Calculations with PBE in VASP gave the minimum direct gaps of 10 crystals that contain hafnium, which are collected in the table below. Prior to these calculations, PBEsol had been used to relax the crystal structures. The mean atomic mass did not come from the calculations. It was obtained directly from the formula of each crystal.

| crystal | structure | minimum direct gap (eV) | mean atomic mass (u) |
|---|---|---|---|
| BaSrHf2O6 | P4/mmm | 3.757 | 67.8 |
| HfO2 | P4_2/mnm | 3.977 | 70.2 |
| ZrHfTi2O8 | Pmm2 | 2.263 | 41.1 |
| HfGeO4 | I-4m2 | 3.328 | 52.5 |
| HfPbO3 | I4/m | 2.335 | 86.7 |
| Ba2HfTiO6 | P4/mmm | 1.980 | 59.7 |
| ZrHf2TiO8 | Amm2 | 2.852 | 52.0 |
| HfSnO4 | P-42_1m | 2.649 | 60.2 |
| HfTiO4 | P2_12_12 | 2.717 | 48.4 |
| HfSiO4 | I4_1/amd | 5.779 | 45.1 |

No clear relation between the minimum direct gap and the mean atomic mass was apparent in this table. For the 4 crystals in the table that contain titanium, the minimum direct gap averaged 2.453 eV. The remaining crystals averaged 3.638 eV.